# Films with (11-20) faces that contain phosphorus: surface energy, band gap and electron affinity

None of the values below were measured. The surface energy, band gap and electron affinity of these 8 films with (11-20) faces that contain phosphorus were calculated with PBEsol in the unnamed code.

```
crystal	crystal structure	film	surface energy (J/m²)	band gap (eV)	electron affinity (eV)
AlIn2P3(11-20)	P3m1	4.1 Å	0.619	1.9	3.736
AlP(11-20)	wurtzite	13.5 Å	0.912	1.7	4.076
In4As2PN(11-20)	R3m	4.1 Å	0.377	1.6	3.815
Al3GaP2N2(11-20)	P3m1	7.0 Å	0.565	1.4	3.943
Al2GaInP4(11-20)	R3m	7.9 Å	0.832	1.3	4.273
AlInP2(11-20)	P3m1	6.0 Å	0.773	1.1	4.506
Al2InAsP2(11-20)	P3m1	10.0 Å	0.787	0.9	4.515
Ga3SbAsP(11-20)	P3m1	6.1 Å	0.645	0.2	4.845
```

Looking at electron affinity alone, Ga3SbAsP(11-20) leads with 4.845 eV, and AlIn2P3(11-20) trails with 3.736 eV. As a rule, the electron affinity falls as the band gap rises in this table. AlP(11-20) and In4As2PN(11-20) go against this tendency. AlP(11-20) has the larger band gap (1.7 eV against 1.6 eV), yet its electron affinity is larger than that of In4As2PN(11-20): 4.076 eV compared with 3.815 eV.